This table holds distance to the site's neighbours and change in volume per atom of 10 point defects in crystals that contain boron. None of it is measured. I calculated everything with SevenNet-l3i5 in SevenNet.

| crystal | crystal structure | defect | mean distance to neighbours (Å) | change in volume (%) |
|---|---|---|---|---|
| SrZrB4C4 | P4/m | Ba-doped, cell of 40 atoms | 2.96 | 2.152 |
| CuBSe2 | I-42d | Cd-doped, cell of 40 atoms | 2.62 | 2.175 |
| Fe2CoNiB4 | Pm | 25% Ga | 2.28 | 2.845 |
| LaYRh6B2 | P4/mmm | 16.7% Ir | 2.15 | 0.176 |
| B3SbAs2 | Cm | Ge-doped, cell of 36 atoms | 2.14 | 0.241 |
| Mg3BN3 | P6_3/mmc | F-doped, cell of 42 atoms | 2.06 | 1.246 |
| OsB2 | Pmmn | P-doped, cell of 24 atoms | 2.04 | 2.717 |
| BN | wurtzite | Si-doped, cell of 36 atoms | 1.87 | 3.254 |
| BPO4 | I-4 | As-doped, cell of 30 atoms | 1.71 | 1.773 |
| ThB2C | R-3m | O-doped, cell of 24 atoms | 1.43 | 1.088 |

In this table the change in volume per atom does not follow the distance to the site's neighbours in any clear way.